Below are 11 films with (11-20) faces that contain oxygen. For each, the minimum direct gap, electron affinity and ionisation energy were calculated with PBE, using Quantum ESPRESSO 7.5.

```
crystal          crystal structure                    film  minimum direct gap (eV)  electron affinity (eV)  ionisation energy (eV)
TeO3(11-20)                   R-3c                  10.1 Å                    0.300                    8.32                    8.62
SrSb2O6(11-20)               P-31m                  10.7 Å                    2.028                    5.09                    7.11
Zn3CdO4(11-20)                P3m1                   6.7 Å                    1.113                    4.82                    5.93
MgZnO2(11-20)                 P3m1                   9.9 Å                    2.073                    3.71                    5.78
ScZnInO4(11-20)                R3m                   3.4 Å                    2.296                    3.67                    5.97
LuAlO3(11-20)                  R3c                   7.9 Å                    3.651                    2.55                    6.20
Be3Se2O(11-20)                   –  11 Å, O at the surface                    3.165                    2.01                    5.18
LaAuO2(11-20)                 R-3m                   7.8 Å                    2.500                    1.88                    4.32
La2SO2(11-20)                P-3m1                   4.1 Å                    2.988                    1.80                    4.61
LuYO3(11-20)                 P-3m1                   7.2 Å                    2.779                    1.75                    4.43
LaYO3(11-20)                  P3m1                   3.8 Å                    3.132                    1.55                    4.46
```

A trend is visible. Crystals with a higher ionisation energy mostly show a larger electron affinity. LuAlO3(11-20) is an exception. Its ionisation energy is higher than that of Zn3CdO4(11-20) (6.20 eV against 5.93 eV). Yet its electron affinity, 2.55 eV, is smaller than that of Zn3CdO4(11-20), 4.82 eV. At the top of the range lies TeO3(11-20), with an ionisation energy of 8.62 eV. At the bottom lies LaAuO2(11-20), with 4.32 eV. The mean ionisation energy is 4.46 eV among the 3 crystals that contain lanthanum. It is 6.15 eV among all other entries.